Values of band gap, ionisation energy and electron affinity in films with (11-20) faces

For 12 films with (11-20) faces, the band gap, ionisation energy and electron affinity given below were calculated with HSE03 using VASP. The crystal structures were relaxed beforehand with PBE.

| crystal | crystal structure | film | band gap (eV) | ionisation energy (eV) | electron affinity (eV) |
|---|---|---|---|---|---|
| Be3Se2O(11-20) | – | 11 Å, O at the surface | 3.939 | 5.664 | 1.725 |
| BaCeO2F2(11-20) | R3m | 4.1 Å | 3.614 | 5.920 | 2.306 |
| LaAuO2(11-20) | R-3m | 5.8 Å | 2.862 | 4.584 | 1.721 |
| ZnCdTeSe(11-20) | P3m1 | 8.7 Å | 2.124 | 5.881 | 3.757 |
| CdHgTeSe(11-20) | – | 9 Å, Te at the surface | 1.719 | 5.792 | 4.073 |
| Al5As4P(11-20) | R3m | 8.0 Å | 1.698 | 5.790 | 4.093 |
| In2AsP(11-20) | P3m1 | 10.7 Å | 1.448 | 5.424 | 3.977 |
| GaInAs2(11-20) | P3m1 | 6.3 Å | 1.316 | 5.526 | 4.210 |
| SiC(11-20) | P-6m2 | 7.7 Å | 1.312 | 5.571 | 4.258 |
| B2SbP(11-20) | P3m1 | 3.5 Å | 1.307 | 5.525 | 4.217 |
| MgSnN2(11-20) | P3m1 | 5.2 Å | 0.881 | 5.657 | 4.776 |
| Al2AsP(11-20) | R3m | 6.0 Å | 0.812 | 5.796 | 4.984 |

BaCeO2F2(11-20) shows the highest ionisation energy in the table (5.920 eV), while LaAuO2(11-20) shows the lowest ionisation energy (4.584 eV). No consistent trend connects the band gap with the ionisation energy in this table.